The values in the table were obtained from r2SCAN+D3(BJ) calculations in VASP 6.6.1 and cover the band gap, formation energy and volume per atom of 10 crystals of three elements.

```
crystal,structure,band gap (eV),formation energy (eV/atom),volume per atom (Å³)
SnSeO,P3m1,0.0,-0.87,18.0
Hf2CO2,I4/mmm,0.0,-1.45,15.3
Sb4Te3S3,C2/m,0.0,-0.17,29.1
Ti3TeSe5,P3m1,0.0,-1.23,22.7
VGe2Sb,P3m1,0.0,0.32,22.5
Sn4Te3Se5,P3m1,0.0,-0.10,27.0
VBiC2,P6_3mc,0.2,0.83,17.1
TiSn2S6,P-31m,0.3,-0.84,22.0
VI2Cl2,Cmmm,0.5,-1.09,28.8
BiSbS3,R3m,0.8,-0.38,25.1
```

- VBiC2 gave the highest formation energy of all the crystals listed (0.83 eV/atom), and Hf2CO2 gave the lowest formation energy (−1.45 eV/atom).
- Comparing the volume per atom with the formation energy gave no clear pattern for the crystals in the table.
- With a volume per atom of 22.7 Å³ for Ti3TeSe5 and 22.5 Å³ for VGe2Sb, the two crystals were close in volume per atom, yet their formation energy came out clearly apart, at −1.23 eV/atom and 0.32 eV/atom.